Calculated density, formation energy and mean nearest-neighbour distance for crystals of space group Cm that contain tin

In this exercise we look at 14 crystals of space group Cm that contain tin. Their density, formation energy and mean nearest-neighbour distance were calculated with MACE-MPA-0, using MACE 0.3.16, and are listed in the table.

```
crystal      density (g/cm³)  formation energy (eV/atom)  mean nearest-neighbour distance (Å)
Si7Sn                   2.95                        0.07                                2.398
Si4SnC                  3.41                        0.34                                2.132
Si4Ge2SnC               4.02                        0.26                                2.216
Mg3Zn2SnO6              4.32                       -2.05                                2.011
ZrSi5SnC5               4.35                        0.09                                1.941
Si4Ge7Sn                4.39                        0.04                                2.424
NbSn3Se2S6              4.51                       -0.50                                2.562
Si5SnPbC5               4.77                        0.32                                1.979
Si3Sn2C5                5.03                        0.18                                1.951
SiSn7                   5.35                        0.05                                2.728
TaSi5SnC5               5.43                        0.14                                1.930
SiSn2C                  5.72                        0.33                                2.184
Cu2HgSnSe3S             6.04                       -0.29                                2.422
ZrHfSnPb3O9             8.66                       -2.29                                2.136
```

Looking at the density column, the highest value belongs to ZrHfSnPb3O9 (8.66 g/cm³) and the lowest to Si7Sn (2.95 g/cm³). For these crystals, the formation energy does not follow the density in any clear way. The density of Mg3Zn2SnO6 (4.32 g/cm³) is close to that of ZrSi5SnC5 (4.35 g/cm³). Their formation energy, however, differs clearly: -2.05 eV/atom for Mg3Zn2SnO6, 0.09 eV/atom for ZrSi5SnC5.